The table lists the minimum direct gap and maximum zone-centre phonon frequency without LO shift of 13 crystals of space group I-4m2, calculated with PBEsol in the unnamed code.

| crystal | minimum direct gap (eV) | max. phonon at Γ, no LO shift (cm⁻¹) |
|---|---|---|
| Al2CuAsTe2 | 0.83 | 361.62 |
| SiGe4 | 0.28 | 393.99 |
| Al2InAs2P | 1.18 | 396.66 |
| Ga2InP3 | 1.14 | 356.80 |
| Al3Ga2P5 | 1.52 | 471.90 |
| Hf2SiGeO8 | 4.80 | 968.20 |
| Al2CuAsS2 | 0.87 | 446.68 |
| Zn3Cd2SeS4 | 1.21 | 313.01 |
| ZnCd4Te4Se | 0.59 | 181.60 |
| LuTaSi2O8 | 3.74 | 1048.00 |
| Mg2Zn3SeS4 | 2.30 | 394.82 |
| Al2In3As5 | 0.34 | 353.33 |
| LuScNb2O8 | 3.59 | 923.39 |

Crystals with a higher maximum zone-centre phonon frequency without LO shift mostly have a larger minimum direct gap as well. Compare SiGe4 and Zn3Cd2SeS4: the maximum zone-centre phonon frequency without LO shift of SiGe4 is higher (393.99 cm⁻¹ against 313.01 cm⁻¹), but its minimum direct gap is smaller (0.28 eV against 1.21 eV). The maximum zone-centre phonon frequency without LO shift ranges from 181.60 cm⁻¹ for ZnCd4Te4Se to 1048.00 cm⁻¹ for LuTaSi2O8.

Some of these crystals exist only on paper, and calculations like these cannot tell whether all of them can be made.